### Density, volume per atom, elastic constant C44 and elastic constant C11 of crystals of space group P3m1

Here the density, volume per atom, elastic constant C44 and elastic constant C11 of 15 crystals of space group P3m1 are shown. Each value was calculated in UPET 0.3.1, with PET-OMAD-S as the method.

| crystal | density (g/cm³) | volume per atom (Å³) | C44 (GPa) | C11 (GPa) |
|---|---|---|---|---|
| HfWCN | 14.592 | 11.0 | 138.2 | 523 |
| HfMoSi | 9.642 | 17.4 | 69.1 | 197 |
| AlWAsC | 7.698 | 16.1 | 29.3 | 200 |
| Hg8SeS7 | 7.694 | 25.7 | 11.3 | 76 |
| Sn2PbSe2S | 6.725 | 26.1 | 43.7 | 85 |
| Zn2Cd4Te3Se3 | 5.705 | 29.1 | 14.0 | 67 |
| In2PN | 5.650 | 20.2 | 27.6 | 134 |
| GaIn2Sb3 | 5.649 | 32.6 | 19.7 | 76 |
| Ti2VCN2 | 5.648 | 9.1 | 191.9 | 493 |
| Ga2In4Sb5As | 5.637 | 31.5 | 18.7 | 72 |
| Ge7C | 5.425 | 19.9 | 39.6 | 128 |
| AlInAs2N4 | 5.341 | 13.5 | 38.2 | 167 |
| AlGa2N3 | 5.204 | 11.1 | 89.5 | 354 |
| Li2Ga2SnAs | 5.009 | 19.2 | 20.0 | 51 |
| AlB2SbP2 | 3.895 | 16.5 | 56.7 | 185 |

For Ti2VCN2, the elastic constant C44 is highest in the table, at 191.9 GPa. For Hg8SeS7, it is lowest, at 11.3 GPa. It can be seen that elastic constant C44 and elastic constant C11 mostly rise together: the crystals with a higher elastic constant C44 usually have a higher elastic constant C11. An exception to this tendency is formed by Li2Ga2SnAs and Hg8SeS7. The elastic constant C44 of Li2Ga2SnAs is higher (20.0 GPa against 11.3 GPa), yet its elastic constant C11 (51 GPa) is lower than that of Hg8SeS7 (76 GPa). A second case of this kind is given by Sn2PbSe2S and AlWAsC. The elastic constant C44 is 43.7 GPa for Sn2PbSe2S and 29.3 GPa for AlWAsC, so it is higher for Sn2PbSe2S. The elastic constant C11, however, is 85 GPa for Sn2PbSe2S and 200 GPa for AlWAsC, which means that it is lower for Sn2PbSe2S. When the mean elastic constant C44 is taken separately, 97.1 GPa is obtained for the 5 crystals that contain nitrogen and 32.2 GPa for the others.